Values of effective electron mass, effective hole mass and band gap across crystals that contain lithium

We ran PBE calculations in GPAW on 7 crystals that contain lithium and collected their effective electron mass, effective hole mass and band gap in the table below. We did not relax the structures again here. They come from an earlier relaxation with PBEsol.

| crystal | structure | electron mass (mₑ) | hole mass (mₑ) | band gap (eV) |
|---|---|---|---|---|
| LiCuI2 | Pmn2_1 | 0.25 | 0.697 | 2.06 |
| Li4Si2PN3 | Amm2 | 0.35 | 0.901 | 0.63 |
| Li5AgSO2 | P4/mmm | 0.76 | 1.150 | 2.57 |
| SrLiAl3P4 | P-43m | 0.20 | 1.292 | 1.43 |
| KLiTa2O6 | R32 | 0.49 | 2.165 | 2.59 |
| NaLiTaNbO6 | R3 | 1.11 | 2.314 | 3.16 |
| LiAsO3 | R-3 | 0.54 | 2.967 | 3.71 |

Where the band gap is larger, the effective electron mass is usually larger too. Take LiCuI2 (band gap 2.06 eV, effective electron mass 0.25 mₑ) and Li4Si2PN3 (band gap 0.63 eV, effective electron mass 0.35 mₑ). The first has the larger band gap, but its effective electron mass is smaller, which goes against the trend. The mean effective electron mass is 0.73 mₑ among the 4 crystals that contain oxygen and 0.27 mₑ among the rest. The effective electron mass ranges from 0.20 mₑ for SrLiAl3P4 up to 1.11 mₑ for NaLiTaNbO6.